# Surface energy and maximum atomic spin moment across films that contain titanium

Calculated values of the surface energy and maximum atomic spin moment are reported here for 12 films that contain titanium. All calculations used PBE as implemented in the unnamed code.

```
crystal,crystal structure,film,surface energy (J/m²),max. spin moment of an atom (μB)
TiAgGe(10-10),P-62m,5.8 Å,1.3,0.27
TiWCN(11-20),P3m1,7.3 Å,3.0,0.08
TiV3O8(010),Immm,9.7 Å,0.4,1.32
Ti2MnCo(110),P4/mmm,6.3 Å,2.4,2.10
TiCoO3(0001),R-3,14.0 Å,0.7,2.47
TiAl2Ni(100),I4/mmm,6.5 Å,1.3,0.62
TiNiO3(0001),R-3,9.2 Å,0.7,1.53
TiVO4(100),Pmn2_1,4.4 Å,1.2,0.69
ZrTi3VN5(110),I4mm,4.3 Å,1.2,0.38
TiZn2Ni2Au(110),P4mm,8.4 Å,1.3,0.15
ZrTiFe2H2(010),Amm2,9.0 Å,1.5,2.64
TiFeB2(100),Pmn2_1,6.0 Å,3.0,1.09
```

Within this set, the surface energy shows no consistent dependence on the maximum atomic spin moment. Among the crystals listed, ZrTiFe2H2(010) has the largest maximum atomic spin moment (2.64 μB) and TiWCN(11-20) the smallest (0.08 μB).